Young's modulus, volume per atom and minimum optical phonon frequency of crystals of space group I-4m2

Here are calculated Young's modulus, volume per atom and minimum optical phonon frequency for 8 crystals of space group I-4m2. The calculations were done with LDA in VASP.

| crystal | Young's modulus (GPa) | volume per atom (Å³) | min. optical phonon at Γ (cm⁻¹) |
|---|---|---|---|
| TiWO4 | 295.63 | 10.589 | 187.8 |
| TiSi2C3 | 220.18 | 11.017 | 211.9 |
| TaSi2C3 | 221.17 | 11.436 | 147.6 |
| Zn5TeS4 | 88.65 | 20.191 | 43.2 |
| Mg2CdHg2S5 | 47.57 | 23.463 | 26.8 |
| In3AsP2 | 82.45 | 25.674 | 54.6 |
| Al3Sb2As | 82.55 | 26.585 | 59.9 |
| Mg2CdHg2Te5 | 37.31 | 33.067 | 21.9 |

Of all entries, TiWO4 has the highest Young's modulus, at 295.63 GPa, and Mg2CdHg2Te5 has the lowest, at 37.31 GPa. Where the Young's modulus is higher, the volume per atom is usually smaller. One exception is Al3Sb2As: its Young's modulus is higher than that of Mg2CdHg2S5 (82.55 GPa against 47.57 GPa), yet its volume per atom is larger (26.585 Å³ against 23.463 Å³).